### Table of density and maximum atomic spin moment for crystals that contain oxygen

The table holds density and maximum atomic spin moment for 16 crystals that contain oxygen. The values come from PBE calculations run in VASP 6.6.1.

```json
[
  {"crystal": "SrEuZrHfO6", "structure": "F-43m", "density (g/cm³)": 7.018, "max. spin moment of an atom (μB)": 6.66},
  {"crystal": "Mg4MnO5", "structure": "R-3m", "density (g/cm³)": 3.888, "max. spin moment of an atom (μB)": 4.43},
  {"crystal": "V2Mn2O7", "structure": "C2/m", "density (g/cm³)": 3.869, "max. spin moment of an atom (μB)": 4.23},
  {"crystal": "TiV2CrO8", "structure": "C2/m", "density (g/cm³)": 3.754, "max. spin moment of an atom (μB)": 2.76},
  {"crystal": "CrAgO2", "structure": "C2/m", "density (g/cm³)": 6.554, "max. spin moment of an atom (μB)": 2.72},
  {"crystal": "Pr2VCrO6", "structure": "P4/mmm", "density (g/cm³)": 6.853, "max. spin moment of an atom (μB)": 2.58},
  {"crystal": "BaCo2SbAsO8", "structure": "R3", "density (g/cm³)": 5.099, "max. spin moment of an atom (μB)": 2.56},
  {"crystal": "Fe2SeI2O", "structure": "P4mm", "density (g/cm³)": 5.645, "max. spin moment of an atom (μB)": 2.32},
  {"crystal": "Sr2VCrO6", "structure": "P4/mmm", "density (g/cm³)": 5.396, "max. spin moment of an atom (μB)": 2.13},
  {"crystal": "TmVO4", "structure": "I4_1/amd", "density (g/cm³)": 5.856, "max. spin moment of an atom (μB)": 1.85},
  {"crystal": "CrO2", "structure": "P4_2nm", "density (g/cm³)": 4.855, "max. spin moment of an atom (μB)": 1.84},
  {"crystal": "HfTi2VO8", "structure": "Pmmm", "density (g/cm³)": 5.668, "max. spin moment of an atom (μB)": 1.01},
  {"crystal": "Hf3VO8", "structure": "Cm", "density (g/cm³)": 7.058, "max. spin moment of an atom (μB)": 0.99},
  {"crystal": "TiRu2GeO8", "structure": "Immm", "density (g/cm³)": 5.858, "max. spin moment of an atom (μB)": 0.74},
  {"crystal": "Zn2CdCuO4", "structure": "Pm", "density (g/cm³)": 5.806, "max. spin moment of an atom (μB)": 0.58},
  {"crystal": "Y3TiO6", "structure": "Cm", "density (g/cm³)": 4.852, "max. spin moment of an atom (μB)": 0.44}
]
```

Here density and maximum atomic spin moment vary without a clear connection. Density ranges from 3.754 g/cm³ for TiV2CrO8 to 7.058 g/cm³ for Hf3VO8.